### Numerical experiment: volume per atom and longitudinal speed of sound of crystals of space group C2/m

The following table gives the volume per atom and longitudinal speed of sound of 11 crystals of space group C2/m. The values are results of MACE-MPA-0 calculations carried out in MACE 0.3.16.

| crystal | volume per atom (Å³) | longitudinal speed of sound (km/s) |
|---|---|---|
| K4AgAuBi2 | 36.4 | 2.412 |
| Rb2LaLuS4 | 28.8 | 3.983 |
| NaZr2BiO6 | 17.8 | 4.476 |
| Y2ScCu3O6 | 14.9 | 6.000 |
| InNi2 | 14.1 | 4.049 |
| CoRu | 12.3 | 6.286 |
| HfTi2MoO8 | 11.6 | 7.377 |
| Hf5NbN6 | 11.6 | 5.837 |
| Hf2CrN3 | 10.7 | 5.269 |
| Li2ZrNiO4 | 10.3 | 5.896 |
| Ti2NbVN4 | 9.6 | 8.038 |

On the whole, the volume per atom is smaller where the longitudinal speed of sound is higher. An exception is Y2ScCu3O6: its longitudinal speed of sound is higher than that of Hf2CrN3 (6.000 km/s against 5.269 km/s), yet its volume per atom is larger (14.9 Å³ against 10.7 Å³). Similar values of longitudinal speed of sound need not imply similar values of volume per atom: Rb2LaLuS4 and InNi2 have 3.983 km/s and 4.049 km/s, but 28.8 Å³ and 14.1 Å³. No crystal in the table exceeds K4AgAuBi2 in volume per atom (36.4 Å³), and none falls below Ti2NbVN4 (9.6 Å³). A mean volume per atom of 10.6 Å³ is found for the 3 crystals that contain nitrogen, and of 18.3 Å³ for the rest. The calculations cannot tell whether each of these crystals can be made, and a number of them are purely hypothetical.